Calculations with PBEsol, run in VASP, supplied the ionisation energy, electron affinity and band gap of the 10 films with (10-11) faces collected in the table below.

| crystal | crystal structure | film | ionisation energy (eV) | electron affinity (eV) | band gap (eV) |
|---|---|---|---|---|---|
| SrSb2O6(10-11) | P-31m | 10.5 Å | 6.9 | 4.8 | 2.16 |
| Sn(10-11) | P6_3/mmc | 8.8 Å, H-capped | 4.6 | 4.0 | 0.63 |
| SiSn(10-11) | R-3m | 3.6 Å, H-capped | 5.2 | 3.7 | 1.48 |
| Ge(10-11) | P6_3/mmc | 7.7 Å, H-capped | 4.5 | 3.6 | 0.91 |
| SiGe3(10-11) | R-3m | 6.8 Å, H-capped | 4.7 | 3.5 | 1.19 |
| Ti2O3(10-11) | R-3c | 4.2 Å | 3.7 | 3.4 | 0.28 |
| SrCd2As2(10-11) | P-3m1 | 10.2 Å | 3.9 | 3.3 | 0.57 |
| BaCd2Sb2(10-11) | P-3m1 | 7.3 Å | 3.8 | 3.2 | 0.58 |
| Lu2O3(10-11) | P-3m1 | 8.1 Å | 5.5 | 2.2 | 3.36 |
| C(10-11) | R-3 | 13.4 Å, H-capped | 3.8 | 1.0 | 2.85 |

Of all the crystals listed, Lu2O3(10-11) has the largest band gap, namely 3.36 eV, and Ti2O3(10-11) the smallest, namely 0.28 eV. In most cases, the crystals with the larger band gap are also the ones with the higher ionisation energy. The trend does not always hold. C(10-11) has a larger band gap than Sn(10-11) (2.85 eV against 0.63 eV), yet its ionisation energy is lower: 3.8 eV compared with 4.6 eV.